I calculated the mean nearest-neighbour distance and formation energy of 8 crystals of space group Pmmn with MACE-MPA-0, using MACE 0.3.16, and the values are collected in the table below. The column with the mean atomic mass is taken from the formula, not from the calculations.

| crystal | mean nearest-neighbour distance (Å) | mean atomic mass (u) | formation energy (eV/atom) |
|---|---|---|---|
| RbNa2BO3 | 1.8870 | 27.2 | −2.0783 |
| SiGeSn2O8 | 1.8781 | 38.8 | −1.9695 |
| Mg2SeS | 2.6381 | 39.9 | −1.3261 |
| Ge2SeS | 2.5974 | 64.1 | −0.2073 |
| AlInSe2 | 2.6348 | 74.9 | −0.5815 |
| Sn2SeS | 2.9362 | 87.1 | −0.4172 |
| Ag3Sn | 2.9875 | 110.6 | −0.0243 |
| Pb2SeS | 3.0260 | 131.4 | −0.5584 |

The mean nearest-neighbour distance ranges from 1.8781 Å for SiGeSn2O8 up to 3.0260 Å for Pb2SeS. As far as I can see, mean atomic mass and mean nearest-neighbour distance tend to rise together here. I'd point out SiGeSn2O8 and RbNa2BO3 as a counterexample. SiGeSn2O8 has a mean atomic mass of 38.8 u and RbNa2BO3 one of 27.2 u, while their mean nearest-neighbour distances are 1.8781 Å and 1.8870 Å, so the mean nearest-neighbour distance of SiGeSn2O8 is smaller.